### Mean nearest-neighbour distance and Poisson's ratio of crystals of three elements

Logged here are 15 crystals of three elements with their mean nearest-neighbour distance and Poisson's ratio, computed at the r2SCAN+D3(BJ) level using GPAW 26.7.0.

```
crystal                     mean nearest-neighbour distance (Å)  Poisson's ratio
Cd2AgAu (Heusler)                                          2.88            0.413
Cd2SeS (P-4m2)                                             2.57            0.379
CdZnS2 (P-4m2)                                             2.38            0.351
LiInTe2 (I-42d)                                            2.75            0.315
CsPbBr3 (cubic perovskite)                                 3.19            0.310
NaHgP (P6_3mc)                                             2.63            0.310
Zn4TeS3 (Amm2)                                             2.36            0.302
CsPbI3 (cubic perovskite)                                  3.40            0.296
AlIn3As4 (Pmm2)                                            2.54            0.284
AlIn3Sb4 (Pmm2)                                            2.74            0.279
LaAlTe3 (P3m1)                                             2.81            0.278
GaInS2 (P-6m2)                                             2.43            0.259
SnSeS (P-3m1)                                              2.64            0.242
GaIn3Te4 (P3m1)                                            2.74            0.241
AlBAs2 (R3m)                                               2.18            0.216
```

The highest Poisson's ratio in the table belongs to Cd2AgAu (0.413), and the lowest to AlBAs2 (0.216). In this table there is no clear relation between Poisson's ratio and mean nearest-neighbour distance. Of the crystals listed, 3 contain cadmium. Their mean Poisson's ratio is 0.381, whilst the others come to 0.278.